### Calculated Debye temperature and minimum optical phonon frequency of crystals of three elements

The following table holds 12 crystals of three elements. For each of them the Debye temperature and minimum optical phonon frequency were calculated with PET-OMAD-S, and the program used was UPET.

| crystal | elastic Debye temperature (K) | min. optical phonon at Γ (cm⁻¹) |
|---|---|---|
| V3MoN4 (P-6m2) | 912 | 267 |
| KBC7 (Amm2) | 826 | 63 |
| Mo2SiC (P-6m2) | 613 | 198 |
| HfVN2 (R-3m) | 556 | 103 |
| ZrHf4N5 (R-3m) | 509 | 83 |
| In7As2P5 (C2) | 272 | 59 |
| AlInSe3 (R-3) | 254 | 57 |
| In4SbAs3 (I-42m) | 224 | 47 |
| RbLaSe2 (R-3m) | 196 | 70 |
| Zn3HgTe4 (P3m1) | 184 | 21 |
| LiLaAg2 (P4/mmm) | 179 | -40 |
| K2AuP (Cmcm) | 164 | 44 |

On the whole, the minimum optical phonon frequency is higher where the Debye temperature is higher, although this is a tendency and not a strict rule. One exception: KBC7 has a higher Debye temperature than HfVN2 (826 K against 556 K), while its minimum optical phonon frequency is lower (63 cm⁻¹ against 103 cm⁻¹). If we take the 3 crystals that contain nitrogen, their minimum optical phonon frequency averages 151 cm⁻¹. For the rest of the table the average is 58 cm⁻¹.

The table lists the phonon frequencies of the structure. Any frequency shown with a minus sign is in fact imaginary, and its presence means that this form of the structure is not stable.